### Calculated density of states near the Fermi level, band gap and mean nearest-neighbour distance of films with (110) faces that contain tin

We calculated the density of states near the Fermi level, band gap and mean nearest-neighbour distance of 11 films with (110) faces that contain tin with r2SCAN in VASP and give the results in the table.

| crystal | crystal structure | film | DOS within 0.2 eV of the Fermi level (states/eV per atom) | band gap (eV) | mean nearest-neighbour distance (Å) |
|---|---|---|---|---|---|
| Sn(110) | fcc | 8.4 Å | 0.61 | 0.000 | 3.123 |
| AuSn(110) | CsCl type | 7.4 Å | 0.45 | 0.000 | 2.992 |
| GaSnTe2(110) | P4/mmm | 6.1 Å | 0.47 | 0.000 | 2.883 |
| LiCdPtSn(110) | F-43m | 9.2 Å | 0.31 | 0.000 | 2.769 |
| SnAs(110) | rock salt | 16.2 Å | 0.38 | 0.000 | 2.767 |
| PdSn4(110) | Ccce | 11.2 Å | 0.37 | 0.000 | 2.722 |
| PtSn4(110) | Ccce | 11.2 Å | 0.38 | 0.000 | 2.722 |
| LiMgPdSn(110) | F-43m | 4.5 Å | 0.43 | 0.000 | 2.685 |
| WSnTe4(110) | Imma | 5.6 Å | 0.46 | 0.000 | 2.683 |
| LiPd2Sn(110) | Heusler | 8.9 Å | 0.38 | 0.000 | 2.650 |
| Ni3Sn4(110) | C2/m | 3.8 Å | 0.69 | 0.000 | 2.528 |

The mean nearest-neighbour distances do not follow the densities of states near the Fermi level in any clear way in these data. The largest mean nearest-neighbour distance in the set belongs to Sn(110) at 3.123 Å, the smallest to Ni3Sn4(110) at 2.528 Å.